## A table of formation energy, volume per atom and density of states near the Fermi level for crystals that contain vanadium

For 16 crystals that contain vanadium, the formation energy, volume per atom and density of states near the Fermi level were calculated with PBEsol using VASP, and the results are given below. The column for mean atomic mass follows from the formula of each crystal and does not depend on the calculations.

| crystal | formation energy (eV/atom) | volume per atom (Å³) | mean atomic mass (u) | DOS within 0.2 eV of the Fermi level (states/eV per atom) |
|---|---|---|---|---|
| VCrB7C (Pm) | -0.246 | 7.27 | 19.1 | 0.116 |
| V4C3N (Pm-3m) | -0.703 | 8.66 | 31.7 | 0.580 |
| Ti3V2N5 (Immm) | -1.647 | 8.96 | 31.6 | 0.612 |
| V2CO (R-3m) | -1.272 | 9.01 | 32.5 | 0.532 |
| Ti2VCN2 (I4/mmm) | -1.460 | 9.15 | 31.1 | 0.400 |
| Ti2VCN2 (I4mm) | -1.390 | 9.19 | 31.1 | 0.445 |
| HfVRuN3 (I4mm) | -0.867 | 10.07 | 62.1 | 0.750 |
| Hf2Nb2VN5 (I4/mmm) | -1.487 | 10.52 | 66.4 | 0.484 |
| Zr2HfVN4 (Pmm2) | -1.722 | 11.00 | 58.5 | 0.443 |
| HfV2SiC4 (P3m1) | 0.003 | 11.79 | 44.6 | 0.661 |
| La2ScVO6 (P4/mmm) | -3.214 | 12.29 | 47.0 | 0.288 |
| VPd (P4/mmm) | -0.220 | 13.61 | 78.7 | 0.926 |
| Ta3VSi4 (Pmmm) | -0.308 | 14.80 | 88.3 | 0.478 |
| TaVSi2 (R-3m) | -0.062 | 15.33 | 72.0 | 0.787 |
| ZrVRe (Imma) | -0.369 | 16.51 | 109.5 | 0.597 |
| V4Ge5Sn (I-4) | 0.145 | 17.70 | 68.6 | 0.911 |

Crystals with a larger volume per atom mostly have a higher mean atomic mass as well. HfV2SiC4 and HfVRuN3 break the pattern. The volume per atom is 11.79 Å³ for HfV2SiC4 and 10.07 Å³ for HfVRuN3, yet the mean atomic mass of HfV2SiC4, 44.6 u, is lower than the 62.1 u of HfVRuN3. On average, the volume per atom is 9.18 Å³ for the 6 crystals that contain carbon and 13.08 Å³ for the rest.